Computed outward shift of the neighbours and maximum shift of a host atom: point defects in crystals that contain tantalum

For this exercise we took 13 point defects in crystals that contain tantalum and calculated their outward shift of the neighbours and maximum shift of a host atom with PBEsol, using the unnamed code. The results are in the table.

| crystal | crystal structure | defect | mean outward shift of neighbours (Å) | max. shift of a host atom (Å) |
|---|---|---|---|---|
| TiTaSi4 | F222 | Ta vacancy, cell of 47 atoms | -0.088 | 0.20 |
| Ta3Nb3C2N4 | Cm | Ta vacancy (next to 1 C and 5 N), cell of 35 atoms | 0.096 | 0.13 |
| TaWC | P3m1 | W vacancy, cell of 26 atoms | 0.055 | 0.09 |
| Ta5NbC3 | Cm | Ta vacancy (site 2 of 5), cell of 35 atoms | 0.050 | 0.08 |
| TaAlCu2 | P4/mmm | Al vacancy, cell of 31 atoms | -0.069 | 0.08 |
| Zr5TaGe4 | P4/m | Zr vacancy (4-fold site), cell of 29 atoms | -0.037 | 0.14 |
| ZrTaC2 | R-3m | Ta vacancy, cell of 27 atoms | 0.106 | 0.11 |
| TaPbS2 | P6_3/mmc | S vacancy, cell of 31 atoms | -0.093 | 1.49 |
| Ta3CN2 | R32 | N vacancy, cell of 23 atoms | 0.020 | 0.03 |
| Ba2NaTa3O9 | P-3m1 | Ta vacancy (site 1 of 2), cell of 29 atoms | 0.145 | 0.67 |
| TaCr3Ag2S8 | R-3m | Ag-on-S antisite (next to 1 Ag, 2 Cr and 1 Ta), cell of 28 atoms | 0.281 | 0.53 |
| TaGaCd2P4 | Pmm2 | Ga-on-Ta antisite, cell of 32 atoms | -0.002 | 0.12 |
| Ta7Nb9 | Pm-3m | Ta vacancy (site 2 of 3), cell of 31 atoms | -0.154 | 0.15 |

We also compared the outward shift of the neighbours with the maximum shift of a host atom, but in this table the two showed no clear relation. Looking down the outward shift of the neighbours column, we found the largest value for the Ag-on-S antisite in TaCr3Ag2S8 (0.281 Å) and the smallest for the Ta vacancy in Ta7Nb9 (-0.154 Å).